**Computed band gap and elastic constant C44 of crystals that contain oxygen**

I calculated the band gap and elastic constant C44 of 19 crystals that contain oxygen with PBEsol in the unnamed code, and the results are in the table below.

```
crystal     structure  band gap (eV)  C44 (GPa)
Ti6NO           P-31c           0.00      93.48
LaCrSbO        P4/nmm           0.00      46.90
LiCuO2           R-3m           0.29      54.57
Ca3MnO4        P4/mmm           0.30      76.06
Th2PIO2          P4mm           0.36      33.32
CdSnO3            R32           0.49      48.77
Cu2O            Pn-3m           0.56       4.09
La2ReO5          P4/n           0.80      58.40
Ca4As2O        I4/mmm           1.10      38.69
ScAlBi2O6       P-6m2           1.15      82.07
Mg3ZnSn2O8       R-3m           1.25      52.49
ScInCdO4          R3m           1.25      26.26
Ba2LiReO6       Fm-3m           1.97      66.74
Rb2KTa3O9        P3m1           2.19      43.58
RbKNb2O6          R3m           2.30      30.66
LiTaO3           R-3c           3.28     113.02
ZrO2         fluorite           3.33      67.22
KLaHfO4        P4/nmm           3.38      37.84
RbClO3            R3m           5.10      10.71
```

LiTaO3 has the highest elastic constant C44 in the table, 113.02 GPa, and Cu2O the lowest, 4.09 GPa. Knowing the band gap of one of these crystals doesn't tell you much about its elastic constant C44. The 3 crystals that contain lithium have a mean elastic constant C44 of 78.11 GPa, the others one of 46.91 GPa. Although LiTaO3 and ZrO2 are close in band gap (3.28 eV against 3.33 eV), their elastic constants C44 are well apart, at 113.02 GPa and 67.22 GPa.

As a rule, PBEsol underestimates band gaps compared with measurements.